Below are 11 crystals of space group P4/mmm with their mean nearest-neighbour distance, formation energy and density. All values were calculated with r2SCAN using GPAW 26.7.0.

| crystal | mean nearest-neighbour distance (Å) | formation energy (eV/atom) | density (g/cm³) |
|---|---|---|---|
| TaNbP2 | 2.528 | -0.6096 | 8.6 |
| CsPbI2Cl | 3.256 | -1.4614 | 4.5 |
| Cd2SeS | 2.782 | -0.6793 | 6.5 |
| HgSnSe2 | 2.929 | -0.2982 | 7.9 |
| NaAgSe | 2.834 | -0.6579 | 4.9 |
| TiAl | 2.816 | -0.4539 | 3.9 |
| Cd2Sn2TeSe3 | 2.957 | -0.4490 | 6.6 |
| TiRu5W4 | 2.690 | -0.0375 | 14.5 |
| VWSi2Ge2 | 2.566 | -0.1346 | 8.7 |
| HfTaRu4Si4 | 2.463 | -0.5612 | 9.6 |
| CsSnI2Cl | 3.196 | -1.3371 | 4.1 |

Mean nearest-neighbour distance and density tend to move in opposite directions in this table. The tendency fails for Cd2Sn2TeSe3 and TiAl. Although Cd2Sn2TeSe3 has the larger mean nearest-neighbour distance (2.957 Å against 2.816 Å), its density is higher (6.6 g/cm³ against 3.9 g/cm³). The trend fails for HgSnSe2 and Cd2SeS as well: although HgSnSe2 has the larger mean nearest-neighbour distance of the two (2.929 Å, compared with 2.782 Å for Cd2SeS), its density of 7.9 g/cm³ is higher than the 6.5 g/cm³ of Cd2SeS. The highest density in the table belongs to TiRu5W4 (14.5 g/cm³), the lowest to TiAl (3.9 g/cm³).

The list may include crystals that cannot be made. Such calculations do not decide this, and some entries exist only on paper.